Table of elastic constant C11, elastic constant C13, volume per atom and estimated Vickers hardness for crystals that contain phosphorus

This table collects calculated elastic constant C11, elastic constant C13, volume per atom and estimated Vickers hardness for 12 crystals that contain phosphorus. The method throughout is PBE, and the program is VASP 6.6.1.

```
crystal,structure,C11 (GPa),C13 (GPa),volume per atom (Å³),estimated Vickers hardness (GPa)
Ga5SbAs2P2,R3m,86,28,23.746,2.4
Al5SbAs3P,R3m,122,32,24.230,5.7
In3AsP2,P3m1,99,29,27.491,4.3
InP,R-3m,94,22,26.678,4.5
AlGaIn2P4,P-4m2,128,51,23.482,5.8
B4AsPN2,P3m1,343,62,9.363,20.3
Al4SbAs2P,R3m,120,32,24.409,5.7
Al3PN2,P3m1,198,81,13.471,9.2
Ga4SbAsP2,P-42m,103,42,23.682,6.2
Al4GaP5,I-4m2,155,59,20.864,7.2
B4SbAsP2,R3m,302,38,13.901,18.3
Ga5As2P3,R3m,139,31,21.962,7.0
```

Broadly, the estimated Vickers hardness follows the elastic constant C11: a higher elastic constant C11 mostly goes with a higher estimated Vickers hardness. Compare Al5SbAs3P with Ga4SbAsP2: the elastic constant C11 of Al5SbAs3P is higher (122 GPa against 103 GPa), while its estimated Vickers hardness is lower (5.7 GPa against 6.2 GPa). This runs against the tendency. The elastic constant C11 ranges from 86 GPa for Ga5SbAs2P2 to 343 GPa for B4AsPN2.